## Computed maximum zone-centre phonon frequency without LO shift, density and minimum optical phonon frequency of crystals that contain tellurium

I computed maximum zone-centre phonon frequency without LO shift, density and minimum optical phonon frequency for 9 crystals that contain tellurium with PET-OMAD-S, using UPET. The results are in the table. The mean atomic mass is not a calculated result. It follows from the formula.

```
crystal      structure  max. phonon at Γ, no LO shift (cm⁻¹)  density (g/cm³)  mean atomic mass (u)  min. optical phonon at Γ (cm⁻¹)
Bi3SbTe5Se          Cm                                154.77             7.56                 146.6                               28
Zn2HgTe2Se       I-4m2                                191.42             6.57                 110.9                               30
Mg2GaAgTe4       I-42m                                257.28             4.83                  92.1                               41
Mg2Pb2Te3Se       Fmm2                                257.73             5.12                 115.6                               35
Zn3HgTeSe2S         Pm                                266.93             6.07                  89.3                               15
MgCd5Te3Se3       P3m1                                271.37             5.40                 100.5                               18
Be4Te3Se         P-4m2                                557.62             4.98                  62.2                               76
MgPb2TeO6        Fm-3m                                749.38             8.46                  66.2                             -142
KTeCN             Pbcm                               2046.77             3.18                  48.2                               42
```

KTeCN has the highest maximum zone-centre phonon frequency without LO shift in the table, 2046.77 cm⁻¹. Bi3SbTe5Se has the lowest, 154.77 cm⁻¹. Where the mean atomic mass is higher, the maximum zone-centre phonon frequency without LO shift is mostly lower. Compare Mg2Pb2Te3Se and Zn2HgTe2Se. The mean atomic mass of Mg2Pb2Te3Se is higher (115.6 u against 110.9 u), but its maximum zone-centre phonon frequency without LO shift, 257.73 cm⁻¹, is higher than that of Zn2HgTe2Se, 191.42 cm⁻¹. Mean maximum zone-centre phonon frequency without LO shift: 283.31 cm⁻¹ for the 6 crystals that contain selenium, 1017.81 cm⁻¹ for the rest.

Where the table shows a frequency below zero, the mode is imaginary. So the structure, in this form, is not stable.